Here we have 14 crystals of space group P4/mmm, and for each of them the volume per atom, maximum zone-centre phonon frequency without LO shift and minimum optical phonon frequency as calculated with PBE. The calculations were run in VASP.

```
crystal	volume per atom (Å³)	max. phonon at Γ, no LO shift (cm⁻¹)	min. optical phonon at Γ (cm⁻¹)
SnPbTeS	30.67	99	-128.07
NaLaSbI	35.07	116	25.41
Cd2SeS	22.32	184	31.97
YGa5Co	17.44	245	83.32
TiNbSi2	16.78	383	103.52
Ba2ScBiO6	15.48	576	76.43
Ba2SnPbO6	15.61	588	71.69
Ba2Sn3PbO9	14.41	693	-79.38
YSc2GaN4	12.13	716	-165.23
SrCaSn2O6	13.67	756	-125.34
SrCaHf2O6	13.99	801	-131.44
ZrHfGe2O6	13.92	838	-260.19
SrTiAl2O6	10.11	868	-389.15
ScHF2	16.11	1357	97.17
```

Of all the crystals listed, NaLaSbI has the largest volume per atom (35.07 Å³) and SrTiAl2O6 the smallest (10.11 Å³). On the whole, crystals with a higher maximum zone-centre phonon frequency without LO shift have a smaller volume per atom, though there are exceptions. The tendency does not always hold. For ScHF2 the maximum zone-centre phonon frequency without LO shift is 1357 cm⁻¹, for YSc2GaN4 it is 716 cm⁻¹. The volume per atom of ScHF2 is 16.11 Å³, which is larger than the 12.13 Å³ of YSc2GaN4.

Any negative frequency listed below represents an imaginary one. So wherever such a value appears, the structure is not stable in the form considered. A calculation of this kind does not establish that each crystal can be made, and some of these are known only on paper.